rev-vdW-DF2 calculations in Quantum ESPRESSO 7.5 gave the minimum direct gap and density listed here for 8 crystals of two elements. Mean atomic mass is fixed by the formula and is not a result of the calculations.

| crystal | mean atomic mass (u) | minimum direct gap (eV) | density (g/cm³) |
|---|---|---|---|
| CaCl2 (R-3m) | 37 | 5.39 | 2.25 |
| BN (Fmm2) | 12 | 4.54 | 2.29 |
| WCl6 (Im-3m) | 57 | 1.96 | 2.72 |
| AsF5 (I4/m) | 28 | 3.51 | 3.51 |
| HI (Cmc2_1) | 64 | 3.73 | 3.73 |
| BiBr3 (P6_322) | 112 | 2.21 | 5.48 |
| CdS (NiAs type) | 72 | 0.53 | 5.83 |
| HgBr2 (P4_2/nmc) | 120 | 1.17 | 5.99 |

The highest density belongs to HgBr2 at 5.99 g/cm³, the lowest density to CaCl2 at 2.25 g/cm³. Density and mean atomic mass mostly rise together: a higher density usually means a higher mean atomic mass. Not all crystals follow this. BN has a higher density than CaCl2 (2.29 g/cm³ against 2.25 g/cm³) but a lower mean atomic mass (12 u against 37 u).